Crystals that contain rhenium: mean nearest-neighbour distance, density and net spin moment per atom

Calculated with r2SCAN+rVV10 in VASP 6.6.1: mean nearest-neighbour distance, density and net spin moment per atom for 10 crystals that contain rhenium. The mean atomic mass column comes from the formula, not from the calculations.

```
crystal            mean nearest-neighbour distance (Å)  density (g/cm³)  net moment per atom (μB)  mean atomic mass (u)
Re2Se4Cl5 (P1)                                   2.249            4.803                      0.09                    79
Re2Cl5O4 (P1)                                    1.960            4.348                      0.09                    56
ReCl6 (R-3)                                      2.284            4.018                      0.14                    57
ReMoS4 (P-6m2)                                   2.398            6.295                      0.14                    68
ReWTe4 (P-6m2)                                   2.708            9.303                      0.16                   147
ReMoTe4 (P-6m2)                                  2.712            8.447                      0.16                   132
ReWTe4 (P-3m1)                                   2.713            9.379                      0.16                   147
ReTe2Cl12 (P-1)                                  2.345            3.587                      0.20                    58
ReSnSe4 (P2/m)                                   2.562            7.270                      0.31                   103
ReTe2 (CdI2 type)                                2.713            9.481                      0.50                   147
```

Density tends to be higher where mean atomic mass is higher. ReTe2Cl12 and Re2Cl5O4 go against this: ReTe2Cl12 has the higher mean atomic mass (58 u against 56 u) but the lower density (3.587 g/cm³ against 4.348 g/cm³). Although its atoms are heavier, ReTe2Cl12 is less dense than Re2Cl5O4. The reason is its larger volume per atom, 26.8 Å³ against 21.3 Å³.